## Crystals of three elements: minimum direct gap and effective hole mass

For this part of the report we calculated the minimum direct gap and effective hole mass of 6 crystals of three elements using PBE+D3(BJ) in SIESTA, and the results are collected in the table. Before these calculations, the crystal structures had been relaxed with r2SCAN+D3(BJ). The mean atomic mass in the table is not a calculated result, since it follows directly from the formula.

```
crystal    structure  minimum direct gap (eV)  hole mass (mₑ)  mean atomic mass (u)
Al8Se5S3          Cm                     1.42             0.6                 44.18
MgSn5O6         P4mm                     1.41             1.4                 59.49
Al3Ga5Se8       P3m1                     1.38             0.4                 66.33
Ga8Se5S3          Cm                     1.32             0.4                 65.55
In8Se5S3          Cm                     0.64             0.2                 88.10
In4Se3S           Cm                     0.56             0.2                 91.03
```

Most of the time, the crystals whose minimum direct gap is larger are the ones whose mean atomic mass is lower. This does not hold for Al3Ga5Se8 and Ga8Se5S3, though: the minimum direct gap of Al3Ga5Se8 is larger (1.38 eV compared with 1.32 eV), yet its mean atomic mass is higher than that of Ga8Se5S3 (66.33 u compared with 65.55 u). The minimum direct gap ranges from 0.56 eV for In4Se3S up to 1.42 eV for Al8Se5S3.